## Computed mean nearest-neighbour distance and density of crystals that contain zinc

Calculations with AM05 in SIESTA gave the mean nearest-neighbour distance and density shown here. The table contains 13 crystals that contain zinc. Unlike the other columns, the mean atomic mass is fixed by the formula.

| crystal | mean nearest-neighbour distance (Å) | density (g/cm³) | mean atomic mass (u) |
|---|---|---|---|
| Mg2ZnS3 (P-3m1) | 2.561 | 3.4 | 35 |
| MgZnO2 (Pmn2_1) | 1.977 | 4.2 | 30 |
| MgZnTe2 (R3m) | 2.701 | 4.5 | 86 |
| CaZnO2 (P4/mmm) | 2.269 | 4.8 | 34 |
| MgZn3O4 (Pm) | 1.977 | 4.9 | 36 |
| MgZn3O4 (P3m1) | 1.980 | 4.9 | 36 |
| Zn2TeS (R3m) | 2.397 | 5.1 | 73 |
| ZnO (wurtzite) | 1.971 | 5.7 | 41 |
| CaZn5Te6 (P-31m) | 2.873 | 6.3 | 94 |
| LaZn (CsCl type) | 3.195 | 6.8 | 102 |
| ZnHg2Te3 (P3m1) | 2.769 | 7.0 | 142 |
| Ti3TaZn2Si2 (Fmm2) | 2.709 | 7.3 | 64 |
| ZnPbTe2 (I4/mcm) | 2.885 | 7.9 | 132 |

- The largest value of the density is 7.9 g/cm³, for ZnPbTe2. The smallest is 3.4 g/cm³, for Mg2ZnS3.
- Crystals with a higher mean atomic mass mostly have a higher density as well. This is a tendency, and exceptions occur.
- MgZnTe2 and ZnO go against this tendency. MgZnTe2 has the higher mean atomic mass of the two (86 u against 41 u). Yet its density is lower (4.5 g/cm³ against 5.7 g/cm³).
- Heavier atoms would raise the density of MgZnTe2. A larger volume per atom lowers it again. The volume per atom is 31.541 Å³ for MgZnTe2 and 11.804 Å³ for ZnO. The volume wins, and MgZnTe2 is the less dense of the two.
- A mean density of 4.4 g/cm³ holds for the 5 crystals that contain magnesium. The remaining crystals give a mean of 6.4 g/cm³.